Ionisation energy and electron affinity of films with (110) faces

For 12 films with (110) faces, ionisation energy and electron affinity were calculated with PBEsol using VASP and are tabulated below. The crystal structures had been relaxed with PBE before these calculations.

| crystal | crystal structure | film | ionisation energy (eV) | electron affinity (eV) |
|---|---|---|---|---|
| Sn4PbTe5(110) | I4/mmm | 9.7 Å | 4.34 | 3.943 |
| B2SbN(110) | – | 8 Å, N at the surface | 5.46 | 5.437 |
| Li3Sb(110) | Fm-3m | 9.3 Å | 3.83 | 2.934 |
| TiC(110) | zinc blende | 8.4 Å | 3.49 | 3.414 |
| InSb(110) | – | 12 Å, Sb at the surface | 4.57 | 4.098 |
| CoMoSi(110) | half-Heusler | 7.8 Å | 4.83 | 4.798 |
| LiI(110) | – | 11 Å, I at the surface | 5.80 | 2.228 |
| Pb2ClOF(110) | Cmme | 5.3 Å | 5.54 | 2.562 |
| CsTlBrCl(110) | P4mm | 10.3 Å | 5.26 | 2.129 |
| Sb4Te3Se3(110) | C2/m | 3.5 Å | 5.05 | 4.925 |
| TlAs(110) | – | 9 Å, As at the surface | 4.71 | 4.455 |
| InBi(110) | zinc blende | 7.3 Å | 4.21 | 4.166 |

Electron affinity and ionisation energy show no clear relation in this table. The ionisation energy is highest for LiI(110) (5.80 eV) and lowest for TiC(110) (3.49 eV).